### Crystals that contain antimony: shear modulus and volume per atom

For 10 crystals that contain antimony, the shear modulus and volume per atom were calculated with PET-OMAD-S, using UPET. The results are given in the following table. Unlike the other columns, the mean atomic mass was derived from the formula of each crystal rather than calculated.

| crystal | mean atomic mass (u) | shear modulus (GPa) | volume per atom (Å³) |
|---|---|---|---|
| Ga6InSb7 (R3m) | 98.96 | 24.3 | 29.366 |
| Ga3In3Sb5As (Cm) | 103.11 | 22.7 | 30.377 |
| Al4SbP3 (P-43m) | 40.33 | 36.7 | 22.382 |
| AlIn3Sb3As (Pmm2) | 101.46 | 23.0 | 31.526 |
| Al3Ga3Sb2As2P2 (Pc) | 62.12 | 33.3 | 23.779 |
| Ta5Sb2As2 (C2/m) | 144.23 | 69.7 | 19.129 |
| Cu2Sb (P4/nmm) | 82.95 | 35.2 | 15.767 |
| AlIn2BSb4 (Cm) | 94.31 | 23.5 | 28.373 |
| Zn2Sn2SbP3 (C2) | 72.86 | 31.2 | 24.131 |
| Ca2MgCd3Sb4 (Cm) | 92.87 | 21.7 | 27.748 |

The shear modulus and the volume per atom tended to move in opposite directions: where the shear modulus was higher, the volume per atom was usually smaller. This did not hold for Ga6InSb7 and Ca2MgCd3Sb4. The shear modulus of Ga6InSb7, 24.3 GPa, exceeded that of Ca2MgCd3Sb4, 21.7 GPa, but the volume per atom of Ga6InSb7 was larger, at 29.366 Å³ against 27.748 Å³.

The highest shear modulus in the table was found for Ta5Sb2As2 (69.7 GPa), the lowest for Ca2MgCd3Sb4 (21.7 GPa). For the rest of the table the mean shear modulus was 38.0 GPa, whereas for the 4 crystals that contain indium it was 23.4 GPa.